We calculated outward shift of the neighbours, maximum shift of a host atom and defect formation energy for 11 silicon vacancies with PET-OMat-S, using UPET, and put the results in the table below.

| crystal | crystal structure | defect | mean outward shift of neighbours (Å) | max. shift of a host atom (Å) | defect formation energy (eV) |
|---|---|---|---|---|---|
| Si4SnC5 | P3m1 | Si vacancy (site 2 of 4), cell of 39 atoms | 0.212 | 0.2 | 6.721 |
| Ni6SiGe | P4/mmm | Si vacancy, cell of 31 atoms | -0.002 | 0.1 | 3.499 |
| ZrNiRuSi2 | I-4m2 | Si vacancy, cell of 24 atoms | -0.199 | 0.4 | 2.863 |
| Si6Ge3Sn | R3m | Si vacancy (site 6 of 6), cell of 29 atoms | -0.570 | 2.0 | 2.806 |
| SiGe | Cmc2_1 | Si vacancy, +2.4% biaxial strain in the (10-10) plane, cell of 31 atoms | -0.138 | 0.3 | 2.786 |
| Si3Ge | P3m1 | Si vacancy (next to 4 Si), cell of 71 atoms | -0.595 | 2.2 | 2.752 |
| SiGe3 | P-6m2 | Si vacancy, cell of 31 atoms | -0.116 | 0.4 | 2.615 |
| MnSi | P2_13 | Si vacancy, cell of 31 atoms | -0.024 | 0.1 | 1.733 |
| W3Si4Ge2 | I4/mmm | Si vacancy (next to 4 Ge, 1 Si and 5 W), cell of 35 atoms | -0.031 | 0.2 | 1.431 |
| MgCuSi | P-62m | Si vacancy (next to 6 Cu and 3 Mg), cell of 26 atoms | -0.076 | 0.5 | 0.322 |
| Si3C | P-4m2 | Si vacancy (next to 4 Si), cell of 31 atoms | -0.243 | 0.4 | -0.525 |

Maximum shift of a host atom and outward shift of the neighbours mostly pull in opposite directions in this table. It doesn't hold for the Si vacancy in Si4SnC5 compared with the Si vacancy in MnSi. Its maximum shift of a host atom is larger (0.2 Å against 0.1 Å), yet its outward shift of the neighbours, at 0.212 Å, is larger than that of the Si vacancy in MnSi, at -0.024 Å. The largest outward shift of the neighbours in the table belongs to the Si vacancy in Si4SnC5, at 0.212 Å, and the smallest to the Si vacancy in Si3Ge, at -0.595 Å. The defect energies are for neutral defects, with atoms exchanged with the pure elements.